Listed below are 8 crystals with the Heusler structure with their Fermi velocity and volume per atom, as computed with PBE in SIESTA 5.4.2. The column of mean atomic mass depends only on the formula of each crystal, not on the calculations.

```
crystal,mean Fermi velocity (×10⁵ m/s),mean atomic mass (u),volume per atom (Å³)
CaInAu2,9.56,137.21,22.103
YInAu2,8.34,149.42,21.418
LiIn2Ir,8.62,107.20,17.509
CuAgPt2,2.90,140.39,15.436
CuAgPd2,3.44,96.06,15.308
TiTaCu2,1.98,88.98,14.820
Al2CuRh,8.48,55.10,13.619
Al2NiCu,9.99,44.05,12.601
```

A larger volume per atom tends to accompany a higher mean atomic mass, though not in every case. CaInAu2 departs from this tendency: its volume per atom is larger than that of YInAu2 (22.103 Å³ against 21.418 Å³), yet its mean atomic mass is lower (137.21 u against 149.42 u). Of the crystals listed, CaInAu2 has the largest volume per atom (22.103 Å³) and Al2NiCu the smallest (12.601 Å³). As a rule, PBE slightly overestimates volumes and therefore slightly underestimates densities.